Results for crystals that contain selenium: density and formation energy

Calculations with PBE+D4 in CP2K 2026.2 gave the density and formation energy of the 13 crystals that contain selenium shown below. Not all of these crystals need be attainable in practice. Calculations of this type cannot decide that, and some exist only on paper.

```
crystal             density (g/cm³)  formation energy (eV/atom)
Li3PSe4 (I-42m)               3.412                       -0.71
Ga2TeSe (P-6m2)               5.268                       -0.46
ZnIn2Se4 (I-42m)              5.365                       -0.57
ZnCd3Te2Se2 (Cmm2)            5.613                       -0.47
ZnIn2Se4 (spinel)             5.784                       -0.54
Cd5HgTe4Se2 (P3m1)            6.018                       -0.35
As2Te2Se (C2/m)               6.172                        0.01
GaTlSeS (P3m1)                6.219                       -0.37
AlGa2Tl3TeSe5 (Cm)            6.340                       -0.37
BiSb3Te3Se2S (Cm)             6.472                       -0.24
Cu2AuAsSe4 (P-42m)            6.473                        0.02
BiSbTe2Se (C2/m)              7.102                       -0.25
Hg4Te3Se (P-43m)              7.683                       -0.09
```

A higher density generally goes with a higher formation energy. An exception is BiSbTe2Se. With a higher density than As2Te2Se (7.102 g/cm³ and 6.172 g/cm³), it has the lower formation energy (-0.25 eV/atom and 0.01 eV/atom). A further exception is ZnIn2Se4 (spinel), which has a higher density than Ga2TeSe (5.784 g/cm³ against 5.268 g/cm³), yet its formation energy is lower: -0.54 eV/atom against -0.46 eV/atom. With almost equal densities, 6.172 g/cm³ for As2Te2Se and 6.219 g/cm³ for GaTlSeS, the two crystals still differ markedly in formation energy: 0.01 eV/atom against -0.37 eV/atom. For the 3 entries that contain zinc, the mean formation energy comes to -0.53 eV/atom. For the rest it is -0.28 eV/atom.